## Crystals that contain sulfur: calculated band gap and formation energy

The table below lists the band gap and formation energy of 19 crystals that contain sulfur, as calculated with r2SCAN+rVV10 in VASP 6.6.1.

\begin{tabular}{lrr}
\hline
crystal & band gap (eV) & formation energy (eV/atom) \\
\hline
HfSnS4 (P2/m) & 0.328 & -1.17 \\
InGe2SbS5 (R3m) & 0.000 & -0.39 \\
TiTaS4 (P-3m1) & 0.000 & -1.41 \\
HgPbS2 (R3m) & 1.048 & -0.39 \\
W4Te3Se4S (Pm) & 0.981 & -0.44 \\
VSn2Se5S (Cm) & 0.000 & -0.54 \\
NbReWMoS8 (Pmm2) & 0.000 & -0.95 \\
TaMoTeS3 (P3m1) & 0.000 & -0.94 \\
PtMoTe2S2 (P3m1) & 0.000 & -0.26 \\
WMo3Te7S (Pm) & 0.000 & -0.28 \\
CdSnS2 (R3m) & 0.733 & -0.45 \\
In2CS (R3m) & 0.000 & 0.08 \\
ReWTe3S (P3m1) & 0.000 & -0.06 \\
Mo3SnS8 (P-6m2) & 0.187 & -0.78 \\
NbWS4 (C2/m) & 0.000 & -1.12 \\
Cd4TeSeS2 (P4mm) & 0.000 & -0.58 \\
ScGeBi3S7 (P3m1) & 1.159 & -0.77 \\
ScS (rock salt) & 0.000 & -2.19 \\
Sb4SeS (P-3m1) & 0.000 & -0.11 \\
\hline
\end{tabular}

No clear connection between the formation energy and the band gap can be seen in these results. The highest formation energy in this set belongs to In2CS (0.08 eV/atom), and the lowest formation energy belongs to ScS (−2.19 eV/atom).